None of the numbers below were measured. The mean nearest-neighbour distance, formation energy and basal-plane phonon-limited electron mobility at 300 K of these 9 crystals that contain silver were calculated with r2SCAN in VASP. The mobility also draws on other calculations: HSE06 bands from VASP, and GGA electron–phonon couplings from Quantum ESPRESSO. Mean atomic masses need no calculations of this kind, since the formula fixes them.

```
crystal   structure  mean nearest-neighbour distance (Å)  mean atomic mass (u)  formation energy (eV/atom)  basal-plane phonon-limited electron mobility at 300 K (cm²/(V s))
AlAgO2     P6_3/mmc                               1.9643                    42                     -2.2329                                                               59.7
AlAgS2        P-4m2                               2.3411                    50                     -0.8851                                                              342.1
AlAgSe2       P-4m2                               2.4712                    73                     -0.7055                                                              618.9
YAgS2          P3m1                               2.5655                    65                     -1.5743                                                               19.4
YAgSe2         P3m1                               2.6775                    89                     -1.4260                                                               25.3
AlAgTe2       P-4m2                               2.6847                    98                     -0.4089                                                             1063.4
SrAg2S2       P-3m1                               2.7238                    73                     -1.0616                                                              188.7
SrAg2Se2      P-3m1                               2.8171                    92                     -1.0271                                                              320.7
YAgTe2         P3m1                               2.8465                   113                     -1.0904                                                               32.0
```

Here formation energy and basal-plane phonon-limited electron mobility at 300 K go hand in hand. Where the formation energy is higher, the basal-plane phonon-limited electron mobility at 300 K is usually higher too. The trend does not hold for YAgSe2 and AlAgO2. With -1.4260 eV/atom against -2.2329 eV/atom, YAgSe2 is the one whose formation energy is higher, but its basal-plane phonon-limited electron mobility at 300 K is lower (25.3 cm²/(V s) against 59.7 cm²/(V s)). AlAgTe2 has the highest basal-plane phonon-limited electron mobility at 300 K in the table, at 1063.4 cm²/(V s), and YAgS2 the lowest, at 19.4 cm²/(V s).